This table collects calculated phonon-limited resistivity at 300 K, electron–phonon coupling constant and density for 9 crystals of space group Pmmn, obtained with PBEsol in the unnamed plane-wave code.

```
crystal,resistivity from phonons at 300 K (μΩ cm),electron–phonon coupling λ,density (g/cm³)
AgAu,3,0.194,15.03
CuPt,10,0.275,16.06
Hf2CN,11,0.348,13.43
Zr2CN,12,0.377,7.05
Ti2CN,13,0.384,5.27
CuRh,19,0.406,10.94
ZrNbC2,23,0.658,7.32
AlSb,31,1.259,5.30
Ti3Si,66,0.400,4.72
```

The phonon-limited resistivity at 300 K tends to fall as the density rises across the table. CuRh has a higher density than Zr2CN, 10.94 g/cm³ against 7.05 g/cm³. Its phonon-limited resistivity at 300 K is nevertheless higher, 19 μΩ cm against 12 μΩ cm. A similar exception appears for ZrNbC2 relative to Ti2CN. Its density is higher (7.32 g/cm³ against 5.27 g/cm³), while its phonon-limited resistivity at 300 K is higher (23 μΩ cm against 13 μΩ cm). The values of density span from 16.06 g/cm³ for CuPt down to 4.72 g/cm³ for Ti3Si. Down the group, Ti2CN 5.27 g/cm³, Zr2CN 7.05 g/cm³, Hf2CN 13.43 g/cm³, the density increases at every step.